## Point defects in crystals that contain niobium compared by defect formation energy and density of states near the Fermi level

The table below lists the defect formation energy and density of states near the Fermi level of 16 point defects in crystals that contain niobium, all calculated with PBE in GPAW 26.7.0.

```
crystal	crystal structure	defect	defect formation energy (eV)	DOS within 0.4 eV of the Fermi level (states/eV per atom)
NbRu6Mo	P4/mmm	Mo vacancy, +2% biaxial strain in the (001) plane, cell of 31 atoms	3.53	1.21
Ti2TaNbRu4	P4/mmm	Ru-on-Ta antisite, cell of 32 atoms	0.93	0.79
NbAlCo2	P4/mmm	Al-on-Nb antisite, cell of 32 atoms	-0.31	0.78
NbW2	I4/mmm	W-on-Nb antisite, cell of 27 atoms	-0.13	0.42
NbAlMoC	P-6m2	Mo vacancy, cell of 31 atoms	2.08	0.41
NbAlRu2	P4/mmm	Ru-on-Nb antisite, cell of 32 atoms	1.36	0.40
NbSiC2	R3m	Nb-on-Si antisite, cell of 28 atoms	-0.12	0.40
Ta2Nb2CN3	P3m1	N vacancy (site 1 of 3), cell of 31 atoms	2.87	0.36
NbH2	fluorite	H vacancy, cell of 23 atoms	-0.01	0.36
Ta3NbC4	P4/mmm	C vacancy (next to 6 Ta), cell of 31 atoms	0.71	0.35
Ta2NbSi6	C222	Nb vacancy, cell of 35 atoms	3.73	0.31
Hf3Ti2NbN6	Amm2	Hf vacancy (site 3 of 3), cell of 23 atoms	3.26	0.30
NbWSi4	C2/m	W-on-Si antisite (next to 2 Nb, 5 Si and 3 W), cell of 36 atoms	2.65	0.28
NbSi5C6	P3m1	C vacancy (site 2 of 6), cell of 47 atoms	3.08	0.23
Zr3NbC4	R-3m	Zr-on-Nb antisite, cell of 32 atoms	-0.64	0.22
Ba2ZrNbO6	P4/mmm	Ba vacancy, cell of 29 atoms	2.50	0.09
```

Looking at defect formation energy alone, the Nb vacancy in Ta2NbSi6 leads with 3.73 eV, and the Zr-on-Nb antisite in Zr3NbC4 trails with -0.64 eV. Set side by side, the densities of states near the Fermi level and defect formation energies in the table do not follow each other in any obvious way.

Only neutral defects are considered, and the energies count atoms as exchanged with the pure elements.